### Density and mean nearest-neighbour distance for a set of crystals of space group P312

We calculated the density and mean nearest-neighbour distance for 10 crystals of space group P312 and collected the results in the table below. The method was PET-OMAD-S, and the program was UPET 0.3.1. The mean atomic mass in the table was not a result of the calculations. It followed directly from the chemical formula.

```
crystal,density (g/cm³),mean atomic mass (u),mean nearest-neighbour distance (Å)
SrBiAsO6,6.026,51.9,1.98
NbAl7Rh3W,7.245,64.5,2.67
LiPtClO6,5.829,37.1,1.81
LiPdClO6,4.314,27.2,1.78
V6PN2,5.852,40.5,2.02
PbSbAsO6,6.658,55.5,1.97
CaLiAlF6,2.988,20.9,1.89
TaNbAl10,4.737,45.3,2.79
ScGaCu2O4,5.405,38.2,1.88
V6BiN2,7.498,60.3,2.08
```

Next we compared the mean atomic mass with the mean nearest-neighbour distance. Crystals with a higher mean atomic mass mostly had a larger mean nearest-neighbour distance as well, though not in every case. Not all crystals followed this. Compared with CaLiAlF6, LiPtClO6 had a higher mean atomic mass, 37.1 u against 20.9 u, and still a smaller mean nearest-neighbour distance, 1.81 Å against 1.89 Å. The largest mean nearest-neighbour distance in the table belonged to TaNbAl10, with 2.79 Å, and the smallest to LiPdClO6, with 1.78 Å.